## Calculated ionisation energy and band gap of films that contain tin

For 12 films that contain tin, the ionisation energy and band gap were calculated with LDA using CP2K, and the results are given below. The crystal structures were relaxed beforehand with a different method, r2SCAN.

```
crystal            crystal structure              film  ionisation energy (eV)  band gap (eV)
Cs2SnCl6(111)                  Fm-3m            17.9 Å                   6.903           2.56
ZnSnO3(0001)                     R-3             4.7 Å                   7.167           2.46
SiSn(100)                       Imm2   6.3 Å, H-capped                   4.699           1.42
Cs2SnBr6(111)                  Fm-3m            18.7 Å                   6.487           1.35
Si3GeSn2(100)                   Imm2   4.1 Å, H-capped                   4.766           1.26
Sn2Pb3Se4S(11-20)                R3m             8.5 Å                   4.695           0.87
MgSnAs2(110)                   I-42d            10.8 Å                   5.288           0.82
SnSeS(110)                      Imma             8.0 Å                   5.956           0.58
GeSn5C4(11-20)                   R3m             7.5 Å                   4.703           0.44
Si3Sn(100)                      P2/m  17.1 Å, H-capped                   4.407           0.37
Cu2SnTe3(100)                   Imm2             4.3 Å                   4.760           0.32
Ge3Sn(10-10)                   P-3m1  14.4 Å, H-capped                   3.953           0.16
```

In this table, band gap and ionisation energy tend to rise together. SiSn(100) has a larger band gap than SnSeS(110) (1.42 eV against 0.58 eV), yet its ionisation energy is lower: 4.699 eV against 5.956 eV.